# The density of states near the Fermi level and lattice parameter a of crystals of space group I4/mcm that contain copper

The density of states near the Fermi level and lattice parameter a of 11 crystals of space group I4/mcm that contain copper were computed with PBEsol. VASP 6.6.1 was used for all runs, and the table shows the results.

```
crystal  DOS within 0.2 eV of the Fermi level (states/eV per atom)  a (Å)
Co2Cu                                                          1.1   5.51
CuRu2                                                          1.1   5.93
CuRh2                                                          1.5   5.95
Al2Cu                                                          0.3   6.02
CuPt2                                                          1.1   6.08
CuIr2                                                          1.4   6.12
CuGe2                                                          0.3   6.12
In2Cu                                                          0.4   6.58
Zr2Cu                                                          1.3   6.68
CuBi2                                                          0.5   7.03
Th2Cu                                                          1.1   7.22
```

The largest lattice parameter a belongs to Th2Cu, at 7.22 Å. The smallest belongs to Co2Cu, at 5.51 Å. No clear link between the density of states near the Fermi level and the lattice parameter a appears in these results.